Densities of states near the Fermi level of crystals of space group Fmm2

Calculated values of densities of states near the Fermi level are given for 6 crystals of space group Fmm2. The calculations used PBEsol in FLEUR. The mean atomic mass is fixed by the formula and does not depend on the calculations.

| crystal | DOS within 0.2 eV of the Fermi level (states/eV per atom) | mean atomic mass (u) |
|---|---|---|
| FeCoNi2B2 | 0.95 | 42.30 |
| CoNi3B2 | 0.73 | 42.77 |
| NbWMo3 | 0.50 | 112.92 |
| NbW2Mo2 | 0.48 | 130.50 |
| In2AgSn2 | 0.47 | 114.99 |
| Ag2AuSb3 | 0.44 | 129.66 |

The density of states near the Fermi level of FeCoNi2B2 is the highest in the table, at 0.95 states/eV per atom, and that of Ag2AuSb3 the lowest, at 0.44 states/eV per atom. As a tendency, a higher density of states near the Fermi level goes with a lower mean atomic mass. Compare NbW2Mo2 with In2AgSn2: the density of states near the Fermi level is 0.48 states/eV per atom against 0.47 states/eV per atom, so higher for NbW2Mo2, while the mean atomic mass of NbW2Mo2 is higher, 130.50 u against 114.99 u.